A comparison of density of states near the Fermi level and work function in films that contain boron

The table gives calculated values of the density of states near the Fermi level and work function for 14 films that contain boron. The calculations were done in GPAW with LDA. The crystal structures used here had been relaxed beforehand with a different method, r2SCAN.

| crystal | crystal structure | film | DOS within 0.2 eV of the Fermi level (states/eV per atom) | work function (eV) |
|---|---|---|---|---|
| MgAlB4(100) | Immm | 9.1 Å | 0.188 | 4.85 |
| WB2(10-10) | P6_3/mmc | 10.1 Å | 0.232 | 4.71 |
| TaB2(11-20) | P6/mmm | 7.7 Å | 0.233 | 5.07 |
| RhB(10-10) | NiAs type | 8.7 Å | 0.244 | 4.67 |
| MgB2(10-11) | P6/mmm | 12.7 Å | 0.246 | 3.86 |
| RuB2(100) | Pmmn | 7.1 Å | 0.316 | 5.18 |
| CrB4(010) | Pnnm | 8.2 Å | 0.338 | 6.13 |
| MoB2(10-11) | P6/mmm | 8.2 Å | 0.472 | 5.19 |
| ZrBeB(11-20) | P-6m2 | 5.1 Å | 0.473 | 4.09 |
| HfB2(11-20) | P6/mmm | 9.4 Å | 0.483 | 4.56 |
| CoNiB2(001) | P2_1/m | 16.0 Å | 0.486 | 4.96 |
| YNi2B2C(100) | I4/mmm | 7.0 Å | 0.502 | 4.36 |
| AlMoB(001) | Cmcm | 7.7 Å | 0.505 | 4.62 |
| AlRe2B2(110) | Cmmm | 5.9 Å | 0.736 | 5.11 |

CrB4(010) has the largest work function in the table (6.13 eV), while the smallest work function belongs to MgB2(10-11) (3.86 eV). The work function and the density of states near the Fermi level do not seem to be related in any clear way for these crystals. With 5.07 eV and 5.11 eV, TaB2(11-20) and AlRe2B2(110) are very close in work function. Their density of states near the Fermi level, however, is 0.233 states/eV per atom for TaB2(11-20) and 0.736 states/eV per atom for AlRe2B2(110).